This table covers 8 elemental crystals. Their volume per atom and density were calculated in VASP at the LAK level.

```
crystal	structure	volume per atom (Å³)	density (g/cm³)
Ca	I4/mmm	43.99	1.5
Al	hcp	15.90	2.8
C	diamond	5.73	3.5
Ge	P-62m	20.02	6.0
Ga	fcc	18.51	6.3
Sb	Pm-3m	31.72	6.4
Ru	Fmm2	14.23	11.8
W	fcc	16.81	18.2
```

In this set, the density is highest for W (18.2 g/cm³) and lowest for Ca (1.5 g/cm³). No clear link between volume per atom and density appears in these data. Dividing the mean atomic mass by the volume per atom gives the density. For mass in u and volume in Å³, a factor of 1.6605 converts the result to g/cm³.